**Crystals that contain iodine: density and band gap**

This table covers 14 crystals that contain iodine. Its columns hold the density and band gap, which we obtain from SCAN calculations in VASP 6.6.1. The mean atomic mass does not come from the calculations. It follows from the formula.

| crystal | structure | density (g/cm³) | mean atomic mass (u) | band gap (eV) |
|---|---|---|---|---|
| BaCaAsI | Pmm2 | 3.307 | 95 | 0.851 |
| InI | zinc blende | 3.328 | 121 | 2.288 |
| CsI | rock salt | 3.697 | 130 | 4.418 |
| InI | P6_3/mmc | 3.788 | 121 | 2.412 |
| LiI | CsCl type | 3.794 | 67 | 2.879 |
| CaHI | P6_3/mmc | 4.168 | 56 | 3.218 |
| RbPbI2Br | P4/mmm | 4.438 | 125 | 1.552 |
| CsGeI2Br | P4/mmm | 4.554 | 108 | 0.516 |
| InI | rock salt | 4.760 | 121 | 1.502 |
| Sn2SbI | P3m1 | 5.337 | 122 | 0.000 |
| ScV2IN2 | P-6m2 | 6.004 | 50 | 0.000 |
| Pb2SbI | P3m1 | 6.864 | 166 | 0.240 |
| AgI | rock salt | 6.890 | 117 | 0.987 |
| AuTe2I | Pmma | 7.707 | 145 | 0.000 |

The band gap and the density mostly move in opposite directions in this table. The tendency fails for CaHI against BaCaAsI: the band gap of CaHI is larger (3.218 eV versus 0.851 eV), and still its density is higher (4.168 g/cm³ versus 3.307 g/cm³). The trend fails for AgI and Sn2SbI too. Here AgI carries the larger band gap (0.987 eV against 0.000 eV), while the density of AgI, 6.890 g/cm³, is higher than the 5.337 g/cm³ of Sn2SbI.